## Band gap, elastic constant C11 and heat capacity at 300 K of crystals with the zinc-blende structure

For 11 crystals with the zinc-blende structure, the band gap, elastic constant C11 and heat capacity at 300 K given below were obtained from PBEsol calculations carried out in Quantum ESPRESSO.

| crystal | band gap (eV) | C11 (GPa) | isobaric heat capacity at 300 K (J/(K·mol of atoms)) |
|---|---|---|---|
| HgS | 0.0 | 71.07 | 24 |
| InAs | 0.0 | 78.38 | 24 |
| GaN | 1.7 | 269.82 | 18 |
| BSb | 0.7 | 193.34 | 19 |
| ZnS | 2.1 | 108.37 | 23 |
| GePb | 0.0 | 58.91 | 24 |
| BN | 4.3 | 792.23 | 8 |
| ZnTe | 1.3 | 72.88 | 24 |
| GeSn | 0.0 | 82.41 | 24 |
| BeSe | 2.5 | 131.59 | 20 |
| HgTe | 0.0 | 52.48 | 25 |

A higher heat capacity at 300 K is, for most entries, accompanied by a smaller band gap. The trend does not hold for ZnS and BSb. Although the heat capacity at 300 K of ZnS, 23 J/(K·mol of atoms), is higher than that of BSb, 19 J/(K·mol of atoms), the band gap of ZnS (2.1 eV) is larger than that of BSb (0.7 eV). Likewise, BeSe combines a higher heat capacity at 300 K than GaN (20 J/(K·mol of atoms) versus 18 J/(K·mol of atoms)) with a larger band gap (2.5 eV versus 1.7 eV).